# A table of effective hole mass, lattice parameter a and effective electron mass for crystals of space group P31m that contain selenium

For this exercise we took 11 crystals of space group P31m that contain selenium and calculated their effective hole mass, lattice parameter a and effective electron mass with PBE, using VASP. The results are in the table.

| crystal | hole mass (mₑ) | a (Å) | electron mass (mₑ) |
|---|---|---|---|
| Pb6Te3SeS2 | 0.6 | 9.26 | 0.900 |
| Na2SeO | 2.2 | 7.51 | 0.411 |
| Mg3Cd3SeS5 | 0.5 | 7.19 | 0.182 |
| Mg6Te5Se | 0.5 | 7.88 | 0.179 |
| Mg5CdTe5Se | 0.5 | 7.90 | 0.164 |
| Mg2Zn3CdSe3S3 | 0.5 | 7.01 | 0.161 |
| Mg3Cd3TeSe2S3 | 0.5 | 7.42 | 0.160 |
| Mg3Cd3Te2SeS3 | 0.5 | 7.51 | 0.153 |
| Mg3Cd3Se5S | 0.4 | 7.42 | 0.135 |
| Cd6TeSe2S3 | 0.2 | 7.51 | 0.078 |
| Cd6Te5Se | 0.2 | 8.01 | 0.054 |

Sorting the crystals by effective electron mass did not put the lattice parameter a in any clear order.

These results did not show whether each of the crystals can be made in practice, and some of them exist only on paper.